We calculated the elastic constant C11 and maximum zone-centre phonon frequency without LO shift of 6 crystals that contain bismuth with PET-OMat-S+D3(BJ) in UPET 0.3.1 and give the results in the table.

| crystal | structure | C11 (GPa) | max. phonon at Γ, no LO shift (cm⁻¹) |
|---|---|---|---|
| Bi3TeSe2 | P-3m1 | 61 | 158.9 |
| Bi2Te3 | R-3m | 67 | 144.8 |
| Bi2Se3 | R-3m | 77 | 177.5 |
| BiSb3Se6 | R3m | 80 | 209.3 |
| Ga5InBi3As3 | P3m1 | 81 | 241.3 |
| Bi2S3 | R-3m | 83 | 261.6 |

No crystal here has an elastic constant C11 above that of Bi2S3, which is 83 GPa, and none has one below that of Bi3TeSe2, which is 61 GPa. Crystals with a higher maximum zone-centre phonon frequency without LO shift mostly have a higher elastic constant C11 as well, though not in every case. Bi3TeSe2 and Bi2Te3 go the other way. Although the maximum zone-centre phonon frequency without LO shift of Bi3TeSe2 is higher (158.9 cm⁻¹ versus 144.8 cm⁻¹), its elastic constant C11 of 61 GPa is lower than the 67 GPa found for Bi2Te3. Down the group, the elastic constant C11 drops step by step: Bi2S3 83 GPa, Bi2Se3 77 GPa, Bi2Te3 67 GPa.